For 13 films that contain lithium, the surface energy, electron affinity, band gap and mean nearest-neighbour distance were obtained from PBE calculations in VASP and are collected in the following table.

```json
[
  {"crystal": "LiZnSb(10-10)", "crystal structure": "P6_3mc", "film": "11.6 Å", "surface energy (J/m²)": 0.70, "electron affinity (eV)": 3.95, "band gap (eV)": 0.20, "mean nearest-neighbour distance (Å)": 2.6565},
  {"crystal": "LiBC(11-20)", "crystal structure": "P6_3/mmc", "film": "4.1 Å", "surface energy (J/m²)": 2.96, "electron affinity (eV)": 3.55, "band gap (eV)": 0.26, "mean nearest-neighbour distance (Å)": 1.6888},
  {"crystal": "Li2PdO2(010)", "crystal structure": "Immm", "film": "7.6 Å", "surface energy (J/m²)": 0.61, "electron affinity (eV)": 3.21, "band gap (eV)": 0.90, "mean nearest-neighbour distance (Å)": 1.9438},
  {"crystal": "LiAgF2(100)", "crystal structure": "Pmn2_1", "film": "9.4 Å", "surface energy (J/m²)": 0.28, "electron affinity (eV)": 4.80, "band gap (eV)": 1.19, "mean nearest-neighbour distance (Å)": 1.9552},
  {"crystal": "Li4WO4(101)", "crystal structure": "I4/m", "film": "5.9 Å", "surface energy (J/m²)": 0.43, "electron affinity (eV)": 2.27, "band gap (eV)": 1.41, "mean nearest-neighbour distance (Å)": 1.9162},
  {"crystal": "LiAlO2(11-20)", "crystal structure": "R-3m", "film": "4.2 Å", "surface energy (J/m²)": 2.13, "electron affinity (eV)": 2.77, "band gap (eV)": 2.48, "mean nearest-neighbour distance (Å)": 1.8646},
  {"crystal": "Li2O(311)", "crystal structure": "antifluorite", "film": "12.6 Å", "surface energy (J/m²)": 1.42, "electron affinity (eV)": 1.54, "band gap (eV)": 2.69, "mean nearest-neighbour distance (Å)": 1.8906},
  {"crystal": "Li2Se(110)", "crystal structure": "antifluorite", "film": "4.3 Å", "surface energy (J/m²)": 0.40, "electron affinity (eV)": 2.03, "band gap (eV)": 3.17, "mean nearest-neighbour distance (Å)": 2.5057},
  {"crystal": "LiNbO3(10-11)", "crystal structure": "R-3", "film": "17.3 Å", "surface energy (J/m²)": 0.63, "electron affinity (eV)": 3.71, "band gap (eV)": 3.70, "mean nearest-neighbour distance (Å)": 1.9162},
  {"crystal": "LiTaO3(0001)", "crystal structure": "R-3", "film": "9.7 Å", "surface energy (J/m²)": 0.20, "electron affinity (eV)": 2.27, "band gap (eV)": 4.46, "mean nearest-neighbour distance (Å)": 1.9547},
  {"crystal": "Li4BrCl3(11-20)", "crystal structure": "R-3m", "film": "9.3 Å", "surface energy (J/m²)": 0.28, "electron affinity (eV)": 1.77, "band gap (eV)": 4.58, "mean nearest-neighbour distance (Å)": 2.4685},
  {"crystal": "Li2BrCl(110)", "crystal structure": "P4/mmm", "film": "16.0 Å", "surface energy (J/m²)": 0.08, "electron affinity (eV)": 1.52, "band gap (eV)": 5.36, "mean nearest-neighbour distance (Å)": 2.5697},
  {"crystal": "Li2SO4(001)", "crystal structure": "P2_1/c", "film": "8.0 Å", "surface energy (J/m²)": 0.23, "electron affinity (eV)": 1.25, "band gap (eV)": 5.71, "mean nearest-neighbour distance (Å)": 1.6091}
]
```

Among the crystals considered, LiBC(11-20) has the highest surface energy, at 2.96 J/m², while the lowest surface energy, 0.08 J/m², is obtained for Li2BrCl(110). On the whole, crystals with a higher surface energy are found to have a smaller band gap. This tendency does not hold for LiNbO3(10-11) and LiAgF2(100). Although LiNbO3(10-11) has the higher surface energy of the two (0.63 J/m² against 0.28 J/m²), its band gap, 3.70 eV, is larger than that of LiAgF2(100), 1.19 eV.